Calculated volume per atom, degree of spin polarisation near the Fermi level and density across crystals that contain chromium

For 9 crystals that contain chromium, we calculated volume per atom, degree of spin polarisation near the Fermi level and density with r2SCAN as implemented in the unnamed code, and the results are collected below.

| crystal | structure | volume per atom (Å³) | degree of spin polarisation (%) | density (g/cm³) |
|---|---|---|---|---|
| TaCrMoC3 | P3m1 | 10.2 | 18 | 9.888 |
| CrMoC2 | P4/mmm | 9.8 | 19 | 7.302 |
| ZrCrN2 | P-3m1 | 10.8 | 22 | 6.588 |
| ZrCrN2 | P4/mmm | 10.9 | 39 | 6.523 |
| ZrCr2N3 | I4/mmm | 10.2 | 8 | 6.407 |
| CrTe | NiAs type | 23.7 | 100 | 6.281 |
| Ti3CrCN3 | Cm | 9.5 | 36 | 5.477 |
| NaCr2S4 | P2/m | 19.8 | 88 | 3.054 |
| Li3CrS4 | P-43m | 25.6 | 100 | 1.630 |

Taking the 4 crystals that contain nitrogen on their own gives a mean degree of spin polarisation near the Fermi level of 26 %, against 65 % for the others. The volume per atom and the degree of spin polarisation near the Fermi level tend to go up together: where the volume per atom is larger, the degree of spin polarisation near the Fermi level is mostly higher as well. Look at TaCrMoC3 and Ti3CrCN3 to see that the rule is not strict: TaCrMoC3 has a larger volume per atom (10.2 Å³ against 9.5 Å³), but a lower degree of spin polarisation near the Fermi level (18 % against 36 %).